Crystals of space group P-6m2 that contain phosphorus: Young's modulus, elastic constant C11, minimum optical phonon frequency and minimum direct gap

Each row of the table is one of 9 crystals of space group P-6m2 that contain phosphorus, and the columns give the Young's modulus, elastic constant C11, minimum optical phonon frequency and minimum direct gap. All values come from calculations with PBEsol, run in VASP.

| crystal | Young's modulus (GPa) | C11 (GPa) | min. optical phonon at Γ (cm⁻¹) | minimum direct gap (eV) |
|---|---|---|---|---|
| KHfPBr2 | 21.05 | 59.6 | 54.90 | 1.05 |
| Ca2PBr | 31.33 | 46.8 | 88.61 | 1.36 |
| RbBa2PCl2 | 31.93 | 44.2 | 36.25 | 1.32 |
| Mg2PBr | 37.04 | 56.8 | 65.73 | 0.78 |
| KPb2PCl2 | 40.46 | 49.1 | 42.39 | 0.49 |
| Mg2PCl | 49.41 | 63.9 | 97.41 | 1.15 |
| K2ZnCdP2 | 59.57 | 109.5 | 54.05 | 0.23 |
| CsZnP | 61.95 | 99.6 | 68.09 | 0.85 |
| K2Be2AsP | 81.94 | 130.7 | 73.75 | 0.94 |

As a general tendency, the elastic constant C11 is higher where the Young's modulus is higher. Compare RbBa2PCl2 with KHfPBr2. Although RbBa2PCl2 has the higher Young's modulus (31.93 GPa, against 21.05 GPa for KHfPBr2), its elastic constant C11 of 44.2 GPa is lower than the 59.6 GPa of KHfPBr2. Averaged over the 3 crystals that contain chlorine, the elastic constant C11 is 52.4 GPa. For the remaining crystals the mean is 83.8 GPa. The elastic constant C11 ranges from 44.2 GPa for RbBa2PCl2 to 130.7 GPa for K2Be2AsP.